This table collects the maximum atomic spin moment and maximum gap near the Fermi level of 8 point defects in crystals that contain oxygen. The values come from r2SCAN+D3(BJ) calculations carried out in the unnamed plane-wave code. The crystal structures were relaxed beforehand with PBE.

| crystal | crystal structure | defect | max. spin moment of an atom (μB) | max. gap near the Fermi level (eV) |
|---|---|---|---|---|
| Sr2TiSnO6 | I4/m | Sr vacancy, cell of 29 atoms | 0.2 | 3.297 |
| ZrHfO4 | C2/m | 25% Sb | 0.2 | 2.608 |
| TiZnO3 | Pna2_1 | Al-doped, cell of 40 atoms | 0.2 | 3.085 |
| HfSiO4 | I4_1/amd | Hf vacancy, cell of 35 atoms | 0.4 | 4.212 |
| HfCdO3 | Cm | Hf vacancy (7-fold site), cell of 29 atoms | 0.5 | 1.971 |
| Si2GeO6 | C2 | 2.78% N | 0.6 | 2.593 |
| NbBiO4 | Pnna | N-doped, cell of 48 atoms | 0.6 | 1.589 |
| HfGeO4 | I4_1/a | Ge vacancy, cell of 23 atoms | 0.7 | 3.316 |

The largest maximum gap near the Fermi level in the table belongs to the Hf vacancy in HfSiO4 (4.212 eV), the smallest to N-doped NbBiO4 (1.589 eV). Sorting by maximum gap near the Fermi level gives no consistent order in maximum atomic spin moment. ZrHfO4 with 25% Sb and Si2GeO6 with 2.78% N are close in maximum gap near the Fermi level, at 2.608 eV and 2.593 eV, yet well apart in maximum atomic spin moment, at 0.2 μB and 0.6 μB.